**Point defects in crystals that contain sulfur, defect formation energy and maximum shift of a host atom**

Table of defect formation energy and maximum shift of a host atom, calculated with PBEsol in GPAW, covering 8 point defects in crystals that contain sulfur.

```
crystal	crystal structure	defect	defect formation energy (eV)	max. shift of a host atom (Å)
CdZnS2	P3m1	Zn vacancy (site 2 of 2), cell of 31 atoms	4.02	0.1
ZnS	P6_3mc	Zn vacancy (site 3 of 3), cell of 35 atoms	4.09	0.1
Cd5HgS6	Cm	Cd vacancy (site 3 of 5), cell of 23 atoms	3.83	0.1
Nb2PdS6	–	S vacancy (site 2 of 3), sheet, cell of 26 atoms	2.04	0.2
Cd2TeS	R3m	Te-on-S antisite, cell of 28 atoms	0.37	0.2
VS2	–	S vacancy, sheet, cell of 35 atoms	-0.09	0.4
Cd2SeS	R-3m	Cd interstitial, cell of 29 atoms	1.51	0.5
Al2PbS4	Cccm	F interstitial, cell of 29 atoms	-1.39	0.7
```

There is a general tendency here for a larger maximum shift of a host atom to go with a lower defect formation energy. The trend fails for the Cd interstitial in Cd2SeS and the Te-on-S antisite in Cd2TeS. Although the maximum shift of a host atom of the Cd interstitial in Cd2SeS is larger (0.5 Å, against 0.2 Å), its defect formation energy is higher, at 1.51 eV against 0.37 eV. The defect energies are for neutral defects, with atoms exchanged with the pure elements.